## Calculated lattice parameter b and lattice parameter c for crystals of space group P2_1 that contain iridium

The table below covers 9 crystals of space group P2_1 that contain iridium. The lattice parameter b and lattice parameter c in it were calculated with PBEsol, using VASP. The mean atomic mass is set by the formula alone, and the calculations don't enter into it.

| crystal | b (Å) | mean atomic mass (u) | c (Å) |
|---|---|---|---|
| CoIrSi2 | 4.5942 | 76.8 | 4.5788 |
| CoIrSiGe | 4.6185 | 88.0 | 4.6990 |
| IrRuSi2 | 4.7000 | 87.4 | 4.7163 |
| Al2CoIr | 4.7157 | 76.3 | 4.6951 |
| CoIrGe2 | 4.7364 | 99.1 | 4.7872 |
| IrRuSiGe | 4.8083 | 98.5 | 4.8683 |
| IrMoGe2 | 4.8434 | 108.4 | 4.9891 |
| Ir2SbAsS2 | 5.9076 | 107.5 | 5.9156 |
| RhIrSb2Se2 | 6.1760 | 116.1 | 6.1758 |

The lattice parameter b spans from 4.5942 Å for CoIrSi2 up to 6.1760 Å for RhIrSb2Se2. A crystal with a larger lattice parameter c here usually also has a larger lattice parameter b, though it isn't a strict rule. Against the trend, CoIrSiGe has a larger lattice parameter c than Al2CoIr, 4.6990 Å against 4.6951 Å, and a lattice parameter b that is smaller, 4.6185 Å against 4.7157 Å. For the lattice parameter b, the 4 crystals that contain cobalt give a mean of 4.6662 Å, and all the others a mean of 5.2871 Å.